This table holds calculated degree of spin polarisation near the Fermi level, maximum atomic spin moment and density of states near the Fermi level for 10 crystals that contain cobalt. The calculations used revPBE and were run in Quantum ESPRESSO 7.5. The geometries used here come from a prior PBE relaxation.

```
crystal       structure  degree of spin polarisation (%)  max. spin moment of an atom (μB)  DOS within 0.2 eV of the Fermi level (states/eV per atom)
Co4AgRh             P-6                               67                               1.9                                                       0.82
AlCoNi     half-Heusler                               67                               0.9                                                       1.54
CoIrBi2O6          P4mm                               73                               2.1                                                       0.68
V4CoNiPt2            Pm                               16                               0.9                                                       0.91
FeCo2Te4           C2/m                               21                               1.6                                                       0.73
VCo2Sn          Heusler                               84                               1.1                                                       0.97
AlCo6Mo           P-6m2                               66                               1.1                                                       1.13
Co2NiIr            Pmm2                               36                               1.9                                                       1.02
Ba2TaCoO6        P4/mmm                               58                               2.4                                                       0.28
FeCoMo4B4          P4/m                               14                               1.9                                                       0.56
```

Of the crystals listed, 3 contain nickel. Their mean maximum atomic spin moment is 1.2 μB, against 1.7 μB for the others. In most cases, the crystal with the larger maximum atomic spin moment has the lower density of states near the Fermi level. The tendency does not hold for AlCo6Mo and V4CoNiPt2. Here AlCo6Mo has the larger maximum atomic spin moment, 1.1 μB against 0.9 μB, but a higher density of states near the Fermi level, 1.13 states/eV per atom against 0.91 states/eV per atom.